### Crystals of space group P-62m: formation energy and mean nearest-neighbour distance

We look at the formation energy and mean nearest-neighbour distance of 20 crystals of space group P-62m. The numbers are calculated, not measured. The method is r2SCAN, and the program is GPAW.

```
crystal	formation energy (eV/atom)	mean nearest-neighbour distance (Å)
Y3H5C	-0.3393	2.23
Y3CF5	-3.1495	2.27
MnFeP	-0.5136	2.34
MnFeAs	-0.1931	2.44
Cu2Ge	0.1892	2.45
TiNiGe	-0.6733	2.46
V10Si3Pb3	0.0325	2.46
Ti3Pt3Si2Ge	-0.9392	2.51
Hf3Cu4As2	-0.5225	2.53
Hf3Ga2Cu4	-0.3553	2.53
TiPdGe	-0.7135	2.56
GaPd2	-0.6200	2.58
HfRhGe	-0.9272	2.61
MnFeSb	0.1543	2.63
Zr6FeS2	-0.7780	2.69
MnFeBi	0.4732	2.72
GaAg2	-0.0250	2.75
Zr6In2Ni	-0.3404	2.84
K5CuSe3	-1.0144	2.88
K5NaSe3	-1.1157	3.07
```

Compare the mean nearest-neighbour distance with the formation energy. No clear pattern connects the two in this table. The highest formation energy in the table is that of MnFeBi. The lowest is that of Y3CF5.